## Calculated Young's modulus and longitudinal speed of sound of crystals that contain lithium

For this part of the work we calculated the Young's modulus and longitudinal speed of sound of 11 crystals that contain lithium, using vdW-DF-C09 as implemented in SIESTA 5.4.2, and the results are collected in the table below.

```
crystal       structure  Young's modulus (GPa)  longitudinal speed of sound (km/s)
Li2SbPO6            R-3                    258                               7.949
LiZnN      half-Heusler                    282                               8.010
LiMg2Zn         Heusler                     93                               6.033
Li2SiTe3           Imm2                     26                               3.230
LiMg2Ag         Heusler                     72                               4.838
Li2Se      antifluorite                     60                               4.753
LiGaGe     half-Heusler                     92                               4.789
Li2ZnSnS4         I-42m                     50                               4.756
Li2VSbO6            R-3                    238                               7.722
LiMg2Ga         Heusler                     60                               5.088
LiZnP      half-Heusler                    133                               6.297
```

In most cases, the crystals whose Young's modulus is higher are also those whose longitudinal speed of sound is higher. Against this trend, LiGaGe combines a higher Young's modulus than LiMg2Ga (92 GPa versus 60 GPa) with a longitudinal speed of sound that is lower (4.789 km/s versus 5.088 km/s). Of all the entries, LiZnN shows the highest Young's modulus, namely 282 GPa, and Li2SiTe3 the lowest, namely 26 GPa.